For 8 crystals that contain lanthanum, we calculated the volume per atom, band gap and formation energy. The calculations used HSE06 and were carried out in VASP 6.6.1. No calculation was needed for the mean atomic mass. The chemical formula fixes it.

```json
[
  {"crystal": "LaAuTe2", "structure": "Pnnm", "volume per atom (Å³)": 35.0, "band gap (eV)": 2.0, "mean atomic mass (u)": 147.77, "formation energy (eV/atom)": -1.159},
  {"crystal": "LaGaAu2O4", "structure": "C2/m", "volume per atom (Å³)": 15.6, "band gap (eV)": 2.1, "mean atomic mass (u)": 83.32, "formation energy (eV/atom)": -1.628},
  {"crystal": "LaAuO2", "structure": "Pnnm", "volume per atom (Å³)": 17.1, "band gap (eV)": 3.4, "mean atomic mass (u)": 91.97, "formation energy (eV/atom)": -2.142},
  {"crystal": "Li2LaAlO4", "structure": "C2/m", "volume per atom (Å³)": 12.7, "band gap (eV)": 4.2, "mean atomic mass (u)": 30.47, "formation energy (eV/atom)": -2.580},
  {"crystal": "LaY2Sc3O9", "structure": "Cm", "volume per atom (Å³)": 12.9, "band gap (eV)": 4.9, "mean atomic mass (u)": 39.71, "formation energy (eV/atom)": -3.629},
  {"crystal": "LaGaO3", "structure": "R-3c", "volume per atom (Å³)": 11.8, "band gap (eV)": 5.5, "mean atomic mass (u)": 51.33, "formation energy (eV/atom)": -2.848},
  {"crystal": "LaYGa2O6", "structure": "R32", "volume per atom (Å³)": 11.4, "band gap (eV)": 5.7, "mean atomic mass (u)": 46.33, "formation energy (eV/atom)": -2.827},
  {"crystal": "LaScO3", "structure": "R-3c", "volume per atom (Å³)": 13.3, "band gap (eV)": 5.8, "mean atomic mass (u)": 46.37, "formation energy (eV/atom)": -3.713}
]
```

Of all the crystals here, LaAuTe2 has the highest formation energy, at -1.159 eV/atom. LaScO3 has the lowest, at -3.713 eV/atom. As a rule, the band gap is smaller where the formation energy is higher.

Compare LaYGa2O6 with LaY2Sc3O9. The formation energy is -2.827 eV/atom for LaYGa2O6 and -3.629 eV/atom for LaY2Sc3O9. The band gap is 5.7 eV for LaYGa2O6 and 4.9 eV for LaY2Sc3O9. So LaYGa2O6 has the higher formation energy but the larger band gap. Split the table in two. The 3 crystals that contain gold average -1.643 eV/atom in formation energy, and the remaining ones average -3.119 eV/atom.